## Table of maximum zone-centre phonon frequency without LO shift, transverse speed of sound, elastic constant C11 and formation energy for crystals of space group I-4m2

Here you will find 11 crystals of space group I-4m2, each with its maximum zone-centre phonon frequency without LO shift, transverse speed of sound, elastic constant C11 and formation energy as calculated in UPET at the PET-MAD-S 1.6+D3(BJ) level.

```
crystal      max. phonon at Γ, no LO shift (cm⁻¹)  transverse speed of sound (km/s)  C11 (GPa)  formation energy (eV/atom)
Hg7Se2S5                                   255.03                             1.226         76                       -0.26
ZnCd4Te4Se                                 188.47                             1.620         67                       -0.58
Al2InBi3                                   309.68                             1.851         79                        0.01
Mg3Te2Se                                   311.71                             2.006         64                       -1.18
Mg3Te2S                                    333.78                             2.170         70                       -1.24
Zn3Te2S                                    273.04                             2.292        102                       -0.68
MgScS2I                                    369.42                             2.304         66                       -1.67
Ga3In2SbAs4                                261.64                             2.351        105                       -0.34
GaIn2As2N                                  428.17                             2.501        143                       -0.19
Al5As3P2                                   460.21                             3.647        141                       -0.64
Lu2ScInN4                                  506.92                             3.840        368                       -1.67
```

As a rule, the elastic constant C11 and the transverse speed of sound go up together here, though not in every case. It does not hold for Al2InBi3 and MgScS2I. Here the crystal with the higher elastic constant C11, Al2InBi3 (79 GPa against 66 GPa), is also the one whose transverse speed of sound is lower (1.851 km/s against 2.304 km/s). The 4 crystals that contain indium have a mean elastic constant C11 of 174 GPa, the others one of 84 GPa. The elastic constant C11 ranges from 64 GPa for Mg3Te2Se up to 368 GPa for Lu2ScInN4. Although the elastic constant C11 is almost the same for GaIn2As2N and Al5As3P2, at 143 GPa and 141 GPa, the transverse speed of sound differs clearly: 2.501 km/s against 3.647 km/s.